Calculated mean nearest-neighbour distance and Debye temperature for crystals of space group C2/m

Calculations with PET-MAD-S 1.6 in UPET provide the mean nearest-neighbour distance and Debye temperature of 17 crystals of space group C2/m, which are given in the table below.

| crystal | mean nearest-neighbour distance (Å) | elastic Debye temperature (K) |
|---|---|---|
| Sc4AlN5 | 2.163 | 921 |
| Sc2Al3GaIn2N8 | 2.118 | 744 |
| Sc2AlGa3In2N8 | 2.137 | 638 |
| YScInN3 | 2.269 | 597 |
| Y2ScInN4 | 2.331 | 575 |
| Zr4Nb3N7 | 2.217 | 566 |
| Hf2V2CN3 | 2.099 | 555 |
| ZrNb3N4 | 2.199 | 540 |
| Zr4Hf3N7 | 2.260 | 528 |
| VWGe4 | 2.657 | 489 |
| AlGaS3 | 2.295 | 443 |
| Mg3Te2Se | 2.848 | 307 |
| Na3Li3Br2Cl4 | 2.626 | 297 |
| Sc4Te3Se | 2.824 | 285 |
| BaSrCd4P4 | 2.753 | 282 |
| Ge6TeSe5 | 2.646 | 270 |
| SnPbTeS | 3.012 | 202 |

- On the whole, the crystals with the larger mean nearest-neighbour distance are those with the lower Debye temperature.
- Mg3Te2Se and Ge6TeSe5 form an exception: with mean nearest-neighbour distance values of 2.848 Å and 2.646 Å, the Debye temperature of Mg3Te2Se (307 K) is higher than that of Ge6TeSe5 (270 K).
- With mean nearest-neighbour distance values of 2.163 Å and 2.199 Å, Sc4AlN5 and ZrNb3N4 are close in this respect. Their Debye temperatures, 921 K and 540 K, are not.